Table of band gaps for crystals that contain oxygen

For 12 crystals that contain oxygen, the table gives the band gaps as calculated in VASP 6.6.1 at the G0W0@PBE level. The geometries used here come from earlier relaxations with LDA. Mean atomic masses need no calculation of the kind above. They are read off the chemical formula.

```
crystal             band gap (eV)  mean atomic mass (u)
TiO2 (P4_2/mnm)             3.226                  26.6
TiO2 (I4_1/amd)             3.653                  26.6
Si3SnO8 (C2)                6.619                  27.6
AlGaO3 (R3c)                6.519                  28.9
ZrTi3O8 (P2/m)              3.392                  30.2
KNbO3 (P4mm)                2.740                  36.0
ZrO2 (fluorite)             4.842                  41.1
ZrO2 (P2_1/c)               5.178                  41.1
Sr2TiSnO6 (Fm-3m)           5.138                  43.8
BaSrTiSnO6 (Pmm2)           4.865                  48.8
BaSrTiSnO6 (F-43m)          4.971                  48.8
WO3 (P4/nmm)                1.181                  58.0
```

Si3SnO8 has the largest band gap in the table, 6.619 eV, and WO3 has the smallest band gap, 1.181 eV. Knowing the band gap of a crystal in this table tells little about its mean atomic mass.